## A table of minimum direct gaps for crystals that contain cadmium

For 20 crystals that contain cadmium, we calculate the minimum direct gaps with HSE06@PBE, running the calculations in GPAW 26.7.0, and collect the results in the table below. Before these calculations, PBE relaxes the crystal structures. Unlike the other columns, the mean atomic mass needs no calculation beyond the formula itself.

| crystal | structure | mean atomic mass (u) | minimum direct gap (eV) |
|---|---|---|---|
| HgCdTe2 | P1 | 142.1 | 0.81 |
| ZnCdPb6Se8 | P2/m | 128.3 | 0.81 |
| Cs2CdSnI6 | P4/m | 125.8 | 2.07 |
| Zn2CdHgTe4 | Cm | 119.3 | 1.05 |
| Cd4Te3Se | Cm | 113.9 | 1.04 |
| MgCd2Te3 | P3m1 | 105.3 | 1.68 |
| Mg3Cd5Te8 | Amm2 | 103.5 | 1.86 |
| Zn3CdTe2Se2 | P-4m2 | 90.2 | 1.50 |
| ZnCdSe2 | P-4m2 | 83.9 | 1.56 |
| MgCd2Se3 | P6_3mc | 81.0 | 1.79 |
| ZnCd4HgS6 | Cm | 75.7 | 1.67 |
| Cd8SeS7 | P3m1 | 75.2 | 1.48 |
| Zn3Cd3Se2S4 | P3m1 | 68.3 | 1.52 |
| HfCdO3 | R32 | 67.8 | 4.01 |
| LuAlCdC2 | P-4m2 | 67.7 | 1.89 |
| BeCdSeS | Cm | 58.1 | 2.53 |
| Zn2CdO3 | C2 | 48.5 | 1.71 |
| Sr3Nb2CdO9 | P-3m1 | 47.0 | 4.95 |
| Zn5CdO6 | P3m1 | 44.6 | 1.72 |
| ZnCdF4 | I4_1/a | 42.3 | 5.73 |

Sort the crystals by minimum direct gap, and their mean atomic masses mostly run the other way. With a minimum direct gap of 2.07 eV, Cs2CdSnI6 outranks Cd8SeS7 at 1.48 eV. Its mean atomic mass, however, comes out higher: 125.8 u for Cs2CdSnI6 against 75.2 u for Cd8SeS7.

Compare Mg3Cd5Te8 with Zn3Cd3Se2S4 and the rule fails again. The minimum direct gap is larger for Mg3Cd5Te8, 1.86 eV rather than 1.52 eV. The mean atomic mass, however, is higher for Mg3Cd5Te8: 103.5 u, where Zn3Cd3Se2S4 has 68.3 u. Split the table in two: 4 crystals contain oxygen and average a minimum direct gap of 3.10 eV, and the remaining ones average 1.81 eV. Calculations like these say nothing about whether each crystal can be made, and some of the crystals are purely theoretical.